Calculated Drude plasma energy, basal-plane product of resistivity and mean free path, mean nearest-neighbour distance and maximum zone-centre phonon frequency without LO shift for elemental crystals

GPAW 26.7.0 calculations with PBE gave the Drude plasma energy, basal-plane product of resistivity and mean free path, mean nearest-neighbour distance and maximum zone-centre phonon frequency without LO shift of the 7 elemental crystals set out in the table.

| crystal | structure | Drude plasma energy (eV) | basal-plane product of resistivity and mean free path (×10⁻¹⁶ Ω m²) | mean nearest-neighbour distance (Å) | max. phonon at Γ, no LO shift (cm⁻¹) |
|---|---|---|---|---|---|
| Si | I4_1/amd | 10.518 | 6.3 | 2.51 | 327.25 |
| Ru | hcp | 8.671 | 5.2 | 2.66 | 255.23 |
| Ir | hcp | 9.115 | 5.0 | 2.73 | 195.79 |
| Zr | hcp | 3.967 | 16.1 | 3.18 | 149.88 |
| Sn | I4_1/amd | 8.915 | 7.9 | 3.06 | 122.51 |
| Bi | R-3m | 2.154 | 82.8 | 3.11 | 101.35 |
| Hf | hcp | 4.135 | 15.1 | 3.14 | 97.08 |

Of the crystals listed, Zr has the largest mean nearest-neighbour distance, at 3.18 Å, whilst Si has the smallest, at 2.51 Å. By and large, the Drude plasma energy falls as the mean nearest-neighbour distance rises. Crystals whose mean nearest-neighbour distance is larger tend to have a Drude plasma energy that is lower. It does not hold for Ir against Ru: mean nearest-neighbour distance 2.73 Å against 2.66 Å, but Drude plasma energy 9.115 eV against 8.671 eV, so the Drude plasma energy of Ir is higher.